## Maximum zone-centre phonon frequency without LO shift and Debye temperature in a set of crystals that contain aluminium

Here are 7 crystals that contain aluminium. The columns show maximum zone-centre phonon frequency without LO shift and Debye temperature. These are calculated values. The method is LDA, and the program is Quantum ESPRESSO.

| crystal | max. phonon at Γ, no LO shift (cm⁻¹) | elastic Debye temperature (K) |
|---|---|---|
| AlIr (CsCl type) | 295.04 | 382 |
| AlP (zinc blende) | 441.47 | 543 |
| AlB3As2P2 (R3m) | 757.27 | 670 |
| AlAs (zinc blende) | 360.01 | 388 |
| ScAlGa2N4 (Cmmm) | 701.05 | 814 |
| Y2ScAlN4 (Cmmm) | 682.56 | 704 |
| AlN (zinc blende) | 669.18 | 930 |

The top value of the Debye temperature belongs to AlN: 930 K. The bottom value belongs to AlIr: 382 K. The Debye temperature and the maximum zone-centre phonon frequency without LO shift tend to rise together. A higher Debye temperature usually comes with a higher maximum zone-centre phonon frequency without LO shift. Some crystals may not follow. An exception is AlN compared with AlB3As2P2. Its Debye temperature is higher: 930 K versus 670 K. Its maximum zone-centre phonon frequency without LO shift is lower: 669.18 cm⁻¹ versus 757.27 cm⁻¹. Averages help here. The 3 crystals that contain nitrogen reach a mean Debye temperature of 816 K. The rest give a mean of 496 K.